Computed volume per atom, formation energy and maximum atomic spin moment of crystals of three elements

Here we list volume per atom, formation energy and maximum atomic spin moment for 15 crystals of three elements. The calculations used PBE and were run in VASP 6.6.1. The column for mean atomic mass is taken from the formula. No calculation was needed for it.

| crystal | volume per atom (Å³) | formation energy (eV/atom) | max. spin moment of an atom (μB) | mean atomic mass (u) |
|---|---|---|---|---|
| La5MnPb3 (P6_3/mcm) | 32.44 | −0.369 | 3.4 | 152 |
| Ti3GaNi12 (P-6m2) | 11.59 | −0.433 | 0.0 | 57 |
| Y3FeB7 (Cmcm) | 11.32 | −0.605 | 0.0 | 36 |
| Sr5InCo5 (P-6m2) | 25.90 | 0.110 | 1.6 | 77 |
| ScNiB4 (Pbam) | 8.79 | −0.564 | 0.0 | 24 |
| Fe5Co4Pd (P4/mmm) | 11.98 | −0.043 | 2.9 | 62 |
| NdFeSi (P4/nmm) | 18.91 | −0.581 | 3.1 | 76 |
| TiAl2Co (R-3m) | 14.56 | −0.179 | 0.8 | 40 |
| Mn4Al3B2 (P4/mmm) | 10.68 | −0.300 | 1.3 | 36 |
| Ba3MnAg10 (Immm) | 24.98 | −0.116 | 4.0 | 110 |
| Ti3Mn3Si8 (Pmm2) | 13.69 | −0.229 | 1.5 | 38 |
| YNi5Sb (Pnma) | 14.27 | −0.366 | 0.0 | 72 |
| Cr3Re2B (P4_132) | 12.05 | 0.070 | 0.0 | 90 |
| Mn3IrGe (P2_12_12_1) | 14.13 | −0.113 | 3.2 | 86 |
| Ta2FeRu (P4/mmm) | 15.24 | −0.263 | 1.5 | 130 |

As a rule of thumb, a larger maximum atomic spin moment comes with a larger volume per atom in this table. Some crystals do not follow it. One exception is Fe5Co4Pd. It has a larger maximum atomic spin moment than TiAl2Co (2.9 μB against 0.8 μB), but its volume per atom is smaller (11.98 Å³ against 14.56 Å³). For the 3 crystals that contain nickel, the maximum atomic spin moment averages 0.0 μB. For the remaining crystals it averages 1.9 μB.